Volume per atom and density of crystals that contain tin, calculated values

We report the volume per atom and density of 11 crystals that contain tin. Each value was calculated with optPBE-vdW, as implemented in VASP 6.6.1.

```
crystal     structure  volume per atom (Å³)  density (g/cm³)
SnI3              R-3                 50.35            4.118
SnTe2       CdI2 type                 32.60            6.349
Sn3TeSe5           R3                 28.90            5.609
BaCuSn3          I4mm                 27.96            6.617
SiGe3Sn2         P3m1                 27.53            4.860
Ge3Sn           P-4m2                 27.20            5.137
Zn2SiSnAs4        I-4                 24.61            4.868
SnS2            Fd-3m                 24.38            4.151
Cu3Sn            Pmmn                 14.92            8.604
SnO2             C2/m                 14.63            5.701
Mg2GeSnO6          R3                 10.86            5.137
```

- Cu3Sn has the highest density in the table, and SnI3 has the lowest density.
- No systematic trend connects the volume per atom with the density in the table.
- Mean atomic mass in u, divided by volume per atom in Å³ and multiplied by 1.6605, gives the density in g/cm³.
- The volume per atom of Cu3Sn (14.92 Å³) is close to that of SnO2 (14.63 Å³), whereas their density differs clearly, 8.604 g/cm³ compared with 5.701 g/cm³.